**The gap between filled and empty levels and outward shift of the neighbours of point defects in crystals that contain oxygen**

In the following table, 6 point defects in crystals that contain oxygen are compared by their gap between filled and empty levels and outward shift of the neighbours, each value calculated with LDA in VASP 6.6.1.

| crystal | crystal structure | defect | gap between filled and empty levels (eV) | mean outward shift of neighbours (Å) |
|---|---|---|---|---|
| HfO2 | P4_2/nmc | Hf vacancy, +2.25% biaxial strain in the (001) plane, cell of 23 atoms | 0.00 | 0.128 |
| NbAlPb2O6 | P4/mmm | Pb-on-Al antisite, cell of 40 atoms | 0.00 | 0.137 |
| HfSnO4 | Cmmm | O vacancy (next to 1 Hf and 2 Sn), cell of 23 atoms | 1.05 | -0.068 |
| Sc2AlGaO6 | R3 | O vacancy (site 1 of 2), cell of 39 atoms | 2.58 | -0.069 |
| Mg2NbAlO6 | R3 | O vacancy (site 2 of 2), cell of 39 atoms | 0.75 | 0.004 |
| SiGeSn2O8 | C2/m | O vacancy (next to 1 Ge and 2 Sn), cell of 35 atoms | 1.87 | -0.069 |

Where the outward shift of the neighbours is larger, the gap between filled and empty levels is mostly smaller. For the O vacancy in HfSnO4, the outward shift of the neighbours is -0.068 Å and the gap between filled and empty levels is 1.05 eV. For the O vacancy in Sc2AlGaO6, the outward shift of the neighbours is nearly the same at -0.069 Å, while the gap between filled and empty levels is clearly different at 2.58 eV.